In this exercise we work with 11 crystals of four elements, whose shear modulus, elastic constant C13 and elastic constant C33 were computed at the PET-OMAD-S level in UPET.

```
crystal     structure  shear modulus (GPa)  C13 (GPa)  C33 (GPa)
Nb3AlPtMo3         R3                   94        150      308.4
HfTi2NbN4       P-6m2                  142        138      497.1
B5As2PN2          R3m                   87         71      496.9
AlB2AsP2         P3m1                   67         55      282.1
GaIn2AsP2       I-4m2                   31         51       94.3
CaCu2SiTe4      I-42m                    7         39       42.4
Cd6Te2SeS3       P3m1                   15         37       83.2
Ba2Ag2CS        P-6m2                   19         33       68.4
Sr2TlCdHg4       R-3m                    9         28       60.5
YPbPS          P4/mmm                   37         25      152.4
Li6WSiSe8       P-42m                    3          2       21.9
```

As a rule, though not without exceptions, a higher elastic constant C33 goes together with a higher shear modulus in this table. Compare B5As2PN2 with Nb3AlPtMo3. With 496.9 GPa against 308.4 GPa, B5As2PN2 has the higher elastic constant C33, and still its shear modulus is lower: 87 GPa against 94 GPa. Reading down the column, HfTi2NbN4 has the highest shear modulus, 142 GPa, and Li6WSiSe8 the lowest, 3 GPa. Whether every one of these crystals can actually be made is not shown by such calculations. Some exist only on paper.